### The distance to the site's neighbours, gap between filled and empty levels and substitution energy of calcium-doped crystals

The table below lists the distance to the site's neighbours, gap between filled and empty levels and substitution energy of 8 calcium-doped crystals. All values were calculated with PBE in the unnamed plane-wave code.

\begin{tabular}{lrrrrr}
\hline
crystal & crystal structure & defect & mean distance to neighbours (Å) & gap between filled and empty levels (eV) & substitution energy (eV) \\
\hline
KBa2AsBr2 & P-6m2 & Ca-doped, cell of 24 atoms & 3.35 & 1.08 & 0.380 \\
SrZrAg2Te4 & Cmm2 & Ca-doped, cell of 32 atoms & 3.15 & 0.00 & -2.228 \\
EuY2Se4 & I-42d & Ca-doped, cell of 28 atoms & 3.10 & 0.00 & 0.104 \\
Cs3La3Si2I4 & Cc & Ca-doped, cell of 24 atoms & 3.03 & 0.04 & 0.315 \\
MgMnTe2 & P-4m2 & Ca-doped, cell of 32 atoms & 3.03 & 1.74 & -0.884 \\
BaSb2O6 & P-31m & Ca-doped, cell of 54 atoms & 2.60 & 2.84 & 0.706 \\
LiC & Immm & Ca-doped, −1\% biaxial strain in the (001) plane, cell of 64 atoms & 2.53 & 0.00 & 1.044 \\
LuScSi2O7 & C2 & Ca-doped, cell of 44 atoms & 2.36 & 0.00 & 3.508 \\
\hline
\end{tabular}

The distance to the site's neighbours does not follow the gap between filled and empty levels in any evident way.